The table lists the density of states near the Fermi level and outward shift of the neighbours of 14 point defects in crystals that contain silicon, all calculated with r2SCAN in VASP.

```
crystal     crystal structure                                                             defect  DOS within 0.4 eV of the Fermi level (states/eV per atom)  mean outward shift of neighbours (Å)
CoNi2Si6               I4/mmm                                Si-on-Co antisite, cell of 36 atoms                                                       0.25                                   0.1
HfTaSi2                P4/mmm                                Hf-on-Ta antisite, cell of 32 atoms                                                       0.45                                   0.0
TiTaSi4                  F222                                       Ta vacancy, cell of 35 atoms                                                       0.31                                  -0.1
WMo3Si4Ge4               P4mm         W-on-Mo antisite (next to 5 Ge and 5 Si), cell of 24 atoms                                                       0.15                                   0.0
Si3C                     P3m1                         Si vacancy (site 8 of 9), cell of 35 atoms                                                       0.14                                   0.0
TaWMo2Si8                Pmmm  Ta-on-Si antisite (next to 4 Mo, 5 Si and 1 Ta), cell of 24 atoms                                                       0.21                                   0.0
TaSi2                  P6_222                         Si vacancy (site 1 of 2), cell of 26 atoms                                                       0.28                                   0.0
Si4Ge3C                   R3m                         Ge vacancy (site 2 of 3), cell of 31 atoms                                                       0.15                                  -0.1
TaSiC2                    R3m                                Ta-on-Si antisite, cell of 28 atoms                                                       0.31                                   0.1
NbSiC2                    R3m         Si-on-C antisite (next to 3 Nb and 1 Si), cell of 28 atoms                                                       0.35                                   0.3
ZrWSi                   P-62m                                 Zr-on-W antisite, cell of 27 atoms                                                       0.73                                   0.1
SiGe2C                  P-4m2                                 Si-on-C antisite, cell of 32 atoms                                                       0.05                                   0.3
W2MoSi6                  Fmmm          Si vacancy (next to 1 Mo, 5 Si and 4 W), cell of 26 atoms                                                       0.34                                   0.0
W3MoSi8                  P2/m                         Si vacancy (site 1 of 4), cell of 23 atoms                                                       0.35                                   0.0
```

We find no clear connection between the density of states near the Fermi level and the outward shift of the neighbours among these crystals. Of the crystals in the table, 3 contain germanium. Their mean density of states near the Fermi level is 0.12 states/eV per atom, against 0.34 states/eV per atom for the remainder.